### Bulk modulus, electronic permittivity, band gap and shear modulus of crystals of space group Cmmm that contain oxygen: calculated values

For each of 7 crystals of space group Cmmm that contain oxygen, the table gives the bulk modulus, electronic permittivity, band gap and shear modulus as calculated with PBEsol in VASP 6.6.1.

\begin{tabular}{lrrrr}
\hline
crystal & bulk modulus (GPa) & electronic relative permittivity & band gap (eV) & shear modulus (GPa) \\
\hline
ZrHfO4 & 219.7 & 4.935 & 3.614 & 100 \\
NbBiO4 & 164.1 & 7.918 & 1.345 & 61 \\
TiSi3O8 & 272.7 & 4.577 & 1.707 & 173 \\
ZrTeO4 & 179.8 & 7.186 & 1.155 & 71 \\
NbGaO4 & 200.6 & 5.660 & 1.570 & 97 \\
Si3CO8 & 247.1 & 4.259 & 2.064 & 126 \\
HfSiSn2O8 & 219.2 & 4.400 & 2.172 & 111 \\
\hline
\end{tabular}

Where the electronic permittivity is higher, the band gap is mostly smaller. The tendency does not hold for ZrHfO4 and Si3CO8. With 4.935 against 4.259, ZrHfO4 has the higher electronic permittivity, but its band gap, 3.614 eV, is larger than that of Si3CO8, 2.064 eV. At the top of the band gap range is ZrHfO4 with 3.614 eV, and at the bottom is ZrTeO4 with 1.155 eV.